## The density and mean nearest-neighbour distance of crystals that contain titanium

This table gives calculated density and mean nearest-neighbour distance for 13 crystals that contain titanium. The method is LAK, and the program is VASP. Unlike the other columns, the mean atomic mass comes from the chemical formula, not from the calculations.

```
crystal      structure  density (g/cm³)  mean atomic mass (u)  mean nearest-neighbour distance (Å)
TiNbCl6          Fm-3m              2.6                 44.18                               2.4151
TiAl3N4          P-43m              3.5                 23.11                               1.9213
TiO2          P4_2/nmc              4.4                 26.62                               1.9044
ZrTiO4            Cmmm              4.7                 33.85                               2.0052
BaCaTi2O6         Cmcm              4.9                 36.91                               2.1154
Ti2CN           P4/mmm              5.0                 30.44                               2.1575
Ti3Ag            Pm-3n              5.9                 62.87                               2.6781
Ba2TiSnO6       P4/mmm              6.5                 53.72                               2.1915
TiGa3N4          Pm-3m              6.6                 39.13                               2.1453
Ti2TaNi2Si3         Pm              6.9                 59.79                               2.4175
HfTi4N5           I4/m              7.1                 44.00                               2.1338
Ti2SnPb3O9        Cmmm              8.4                 65.34                               2.1187
TiTaC2            R-3m              9.6                 63.21                               2.2125
```

As a rule, though not without exceptions, a larger mean nearest-neighbour distance goes with a higher mean atomic mass in this table. TiNbCl6 and Ti2SnPb3O9 go against the tendency. With 2.4151 Å against 2.1187 Å, the mean nearest-neighbour distance of TiNbCl6 is larger, while its mean atomic mass, 44.18 u, is lower than that of Ti2SnPb3O9, 65.34 u. The mean nearest-neighbour distance ranges from 1.9044 Å for TiO2 to 2.6781 Å for Ti3Ag. Nearly the same mean nearest-neighbour distance does not mean the same mean atomic mass, as BaCaTi2O6 (2.1154 Å, 36.91 u) and Ti2SnPb3O9 (2.1187 Å, 65.34 u) show.